### Computed band gaps, crystals of space group R-3m that contain nitrogen

The table gives band gaps for 10 crystals of space group R-3m that contain nitrogen, calculated with HSE06@PBE in GPAW. Relaxation of the structures was done first, with r2SCAN. Unlike the other columns, mean atomic mass follows from the formula alone.

```
crystal  band gap (eV)  mean atomic mass (u)
RbN3               5.1                  31.9
LiN3               4.9                  12.2
Mg2NCl             3.7                  24.5
SrCN2              4.4                  31.9
CdCN2              3.5                  38.1
Ba2BrN             2.1                  92.1
NaNbN2             2.1                  36.0
NaTaN2             2.4                  58.0
ZrGe5N8            2.0                  40.5
NaN3               5.3                  16.3
```

On the whole, the band gap is smaller where the mean atomic mass is higher. RbN3 and Mg2NCl are an exception. The mean atomic mass of RbN3, 31.9 u, exceeds that of Mg2NCl, 24.5 u, yet the band gap of RbN3 is larger: 5.1 eV against 3.7 eV. NaN3 has the largest band gap in the table, at 5.3 eV, and ZrGe5N8 the smallest, at 2.0 eV.